We calculated the minimum direct gaps of 11 crystals of space group Imm2 with SCAN, using VASP 6.6.1. The table collects the results. All structures were first relaxed with PBEsol. The calculations here then started from them. Mean atomic mass comes straight from the formula, not from the calculations.

```
crystal      mean atomic mass (u)  minimum direct gap (eV)
ZnCd2Hg2Te5                   133                    0.213
In3As2P                        88                    0.248
AlGaInSb3                      96                    0.306
Si3GeSn2                       66                    0.389
Si4GeSn                        51                    0.514
Cd2HgSeS2                      95                    0.575
Al2In5As6P                     79                    0.616
Zr3Sn3N8                       53                    1.388
Hf3Sn3N8                       72                    1.510
Al3In2P5                       47                    1.558
Zn3Se2S                        64                    2.044
```

Crystals with a higher mean atomic mass mostly have a smaller minimum direct gap. Si4GeSn and Hf3Sn3N8 are one counterexample. The mean atomic mass of Hf3Sn3N8 (72 u) is higher than that of Si4GeSn (51 u), but the minimum direct gap of Hf3Sn3N8 (1.510 eV) is larger than that of Si4GeSn (0.514 eV).